### The density, volume per atom and minimum direct gap of crystals that contain niobium

For 8 crystals that contain niobium we compute the density, volume per atom and minimum direct gap with r2SCANh, using VASP 6.6.1, and collect the results in the table below. The formula of each crystal fixes its mean atomic mass, so this column is not a computed result.

```
crystal       structure  mean atomic mass (u)  density (g/cm³)  volume per atom (Å³)  minimum direct gap (eV)
NbRuSb     half-Heusler                 105.2             9.06                19.287                     2.35
NbRuAs     half-Heusler                  89.6             8.63                17.249                     2.54
NbRuP      half-Heusler                  75.0             7.65                16.266                     2.47
KNbO3               R3m                  36.0             4.64                12.894                     4.48
NbAlPb2O6         Fm-3m                  63.0             8.74                11.974                     4.06
Sr2NbAlO6         Fm-3m                  39.1             5.54                11.716                     4.34
Ca2NbAlO6         Fm-3m                  29.6             4.39                11.187                     4.35
Mg2NbAlO6         Fm-3m                  26.4             4.10                10.700                     3.23
```

KNbO3 shows the largest minimum direct gap in the table (4.48 eV), while NbRuSb shows the smallest (2.35 eV). The table shows a general tendency for the mean atomic mass to drop as the minimum direct gap grows. One exception concerns KNbO3 and Mg2NbAlO6: KNbO3 has the larger minimum direct gap, 4.48 eV compared with 3.23 eV, but its mean atomic mass, 36.0 u, is higher than the 26.4 u of Mg2NbAlO6. The series NbRuP 2.47 eV, NbRuAs 2.54 eV, NbRuSb 2.35 eV changes only one element, moving down its group, but the minimum direct gap follows no single direction. If we separate the 5 crystals that contain oxygen from the rest, their mean minimum direct gap is 4.09 eV, against 2.45 eV for the remainder.